### Computed mean nearest-neighbour distance and interlayer binding energy of sheets that contain indium

CP2K calculations with LDA give the mean nearest-neighbour distance and interlayer binding energy of the 7 sheets that contain indium listed here.

| crystal | form | mean nearest-neighbour distance (Å) | binding energy of the two layers (J/m²) |
|---|---|---|---|
| InTe | parallel, Te over In | 2.784 | 0.1653 |
| YInCl2 | turned 180°, Cl over Cl | 2.697 | 0.1125 |
| GaInTe2 | parallel, Te over a hollow | 2.658 | 0.1583 |
| InSe | parallel, Se over Se | 2.625 | 0.0752 |
| In2SeS | parallel, S over Se | 2.563 | 0.0765 |
| GaInSe2 | turned 180°, Se over a hollow | 2.537 | 0.1566 |
| InPN2 | parallel, N over N | 1.791 | 0.1641 |

The mean nearest-neighbour distance ranges from 1.791 Å for InPN2 to 2.784 Å for InTe. Across the table, the interlayer binding energy gives little indication of the mean nearest-neighbour distance. For InTe and InPN2, the interlayer binding energies are close (0.1653 J/m², 0.1641 J/m²), the mean nearest-neighbour distances distinctly apart (2.784 Å, 1.791 Å).